Listed below are 17 point defects in crystals that contain arsenic with their defect formation energy and maximum shift of a host atom, as obtained from PET-OMat-S calculations in UPET.

| crystal | crystal structure | defect | defect formation energy (eV) | max. shift of a host atom (Å) |
|---|---|---|---|---|
| In4SbAsP2 | Pm | P-on-As antisite, cell of 32 atoms | 0.048 | 0.1 |
| Ga2InAsP2 | Imm2 | P vacancy, cell of 29 atoms | 2.702 | 0.7 |
| Ga3Sb2As | P3m1 | As-on-Ga antisite (next to 3 As and 1 Sb), cell of 24 atoms | 1.346 | 0.1 |
| BaPd2As2 | I4/mmm | Pd vacancy, cell of 24 atoms | 0.712 | 0.1 |
| CuPtAsS2 | Cmc2_1 | S vacancy (next to 2 Cu and 2 Pt), cell of 29 atoms | 1.719 | 0.6 |
| AlIn2AsP2 | P3m1 | Al-on-As antisite, cell of 24 atoms | 1.926 | 0.1 |
| Al2In4AsP5 | Pm | P vacancy (site 4 of 5), cell of 23 atoms | 2.500 | 0.3 |
| Ga3AlAs4 | Pmm2 | Ga vacancy (site 2 of 2), cell of 31 atoms | 3.181 | 0.2 |
| GaInAs2 | P-4m2 | Li interstitial, cell of 33 atoms | -0.525 | 0.1 |
| Al6GaAs7 | R3m | As-on-Al antisite (site 3 of 6), cell of 42 atoms | 2.127 | 0.1 |
| GaMoAs | Fmm2 | Mo vacancy, +0.8% biaxial strain in the (110) plane, cell of 26 atoms | 1.826 | 0.1 |
| In6SbAs2P3 | Cm | In interstitial, cell of 25 atoms | 2.181 | 0.3 |
| Al3Ga3As4P2 | P3m1 | P vacancy (next to 1 Al and 3 Ga), cell of 35 atoms | 3.272 | 0.4 |
| In3AsP2 | Imm2 | As vacancy, cell of 29 atoms | 2.151 | 0.4 |
| NiRhAs | P4/nmm | As-on-Ni antisite, cell of 24 atoms | 3.253 | 0.2 |
| BaCuRuAs2 | I-4m2 | Ru-on-Cu antisite, cell of 25 atoms | -0.977 | 0.0 |
| Al3SbAs2 | I-4m2 | Al-on-Sb antisite, cell of 30 atoms | 2.183 | 0.2 |

Where the defect formation energy is higher, the maximum shift of a host atom is mostly larger as well. Against the trend, the Ga vacancy in Ga3AlAs4, although its defect formation energy (3.181 eV) is higher than that of the S vacancy in CuPtAsS2 (1.719 eV), has a maximum shift of a host atom of 0.2 Å, which is smaller than the 0.6 Å of the S vacancy in CuPtAsS2. The Ru-on-Cu antisite in BaCuRuAs2 has the lowest defect formation energy in the table, at -0.977 eV. The highest defect formation energy, 3.272 eV, is found for the P vacancy in Al3Ga3As4P2. Averaged over the 6 crystals that contain aluminium, the defect formation energy is 2.531 eV. Over the others it is 1.312 eV. Although the As-on-Al antisite in Al6GaAs7 and the As vacancy in In3AsP2 are close in defect formation energy, at 2.127 eV and 2.151 eV, they differ clearly in maximum shift of a host atom, at 0.1 Å and 0.4 Å. The energies listed are for neutral defects, with the pure elements as the reservoir for exchanged atoms.